Calculated values of elastic constant C44, elastic constant C11 and formation energy across crystals of three elements

We report the elastic constant C44, elastic constant C11 and formation energy of 13 crystals of three elements. Every value results from a calculation with PET-OMat-S in UPET.

```
crystal   structure  C44 (GPa)  C11 (GPa)  formation energy (eV/atom)
TiNbN          P3m1       62.5      371.1                       -1.11
Zr2TaP3      I4/mmm       42.7      233.7                       -1.04
MgZnSe2        P3m1       16.6       76.2                       -0.97
Nb5CN4         I4/m       88.7      490.3                       -0.88
YInN2          P3m1       42.8      170.2                       -0.77
SrCdP         P-6m2       25.6       58.7                       -0.55
GdInPb     P6_3/mmc       17.8       47.5                       -0.32
SrTiGa4      P6/mmm       37.4      112.5                       -0.29
Cu2PbS2      I4/mmm        3.6      106.2                       -0.25
VCo2N3        P-3m1       66.8      405.1                       -0.11
Fe2NiRu2       I4mm       74.0      275.9                        0.13
Si3GeSn4        R3m       17.3       70.2                        0.19
B2SbAs        P-4m2      109.0      238.4                        0.25
```

The table spans formation energy values between -1.11 eV/atom, for TiNbN, and 0.25 eV/atom, for B2SbAs. Across the table, the formation energy gives no clear indication of the elastic constant C44.